This table gives calculated values of the elastic constant C33, elastic constant C11, band gap and elastic constant C13 for 6 crystals that contain sodium. The calculations were carried out with PBEsol in GPAW. Band gaps calculated with PBEsol are usually smaller than measured ones.

```
crystal     structure  C33 (GPa)  C11 (GPa)  band gap (eV)  C13 (GPa)
NaLi5P2          P3m1         64      86.36            0.8         14
NaLi5Sb2         P3m1         59      67.10            0.6          7
Na7AgO4          R-3m         47      49.61            1.0         25
Na2Be2SbAs      P-6m2         44     137.38            0.7         10
NaSr2SiI         P4mm         26      40.26            0.0          1
NaSnSb         P6_3mc         25      49.10            0.0         17
```

A higher elastic constant C33 usually goes together with a larger band gap in this table. The comparison of NaLi5P2 with Na7AgO4 runs against this pattern. Although NaLi5P2 has a higher elastic constant C33 (64 GPa versus 47 GPa), its band gap of 0.8 eV is smaller than that of Na7AgO4 (1.0 eV).